Below are 10 crystals that contain indium with their shear modulus and volume per atom. The values were calculated with SevenNet-l3i5+D3(BJ), using SevenNet 0.13.0. For completeness: the mean atomic mass is derived from the formula alone. These results say nothing about whether every crystal here can be made, and some exist only on paper.

| crystal | structure | mean atomic mass (u) | shear modulus (GPa) | volume per atom (Å³) |
|---|---|---|---|---|
| Sc2GaInN4 | P-42m | 41 | 47.8 | 13.8 |
| AlGa4InN6 | Cm | 42 | 86.4 | 11.9 |
| ScGaIn2O6 | P-6m2 | 44 | 62.1 | 12.4 |
| GaInN2 | P-4m2 | 53 | 65.5 | 13.5 |
| Ga3In3Se4S2 | Cm | 78 | 12.1 | 26.0 |
| In7As3P3N | Imm2 | 81 | 27.7 | 24.9 |
| GaInSe2 | P-6m2 | 86 | 12.1 | 27.2 |
| GaIn5As6 | Cm | 91 | 22.2 | 27.6 |
| GaIn5Se6 | Cm | 93 | 12.2 | 28.9 |
| In6Te5S | Cm | 113 | 11.0 | 30.0 |

There is a tendency for the shear modulus to be lower in crystals whose volume per atom is larger. GaIn5As6 and Ga3In3Se4S2 go against this. The volume per atom of GaIn5As6 is larger (27.6 Å³ against 26.0 Å³), but its shear modulus is higher (22.2 GPa against 12.1 GPa). The shear modulus ranges from 11.0 GPa for In6Te5S to 86.4 GPa for AlGa4InN6.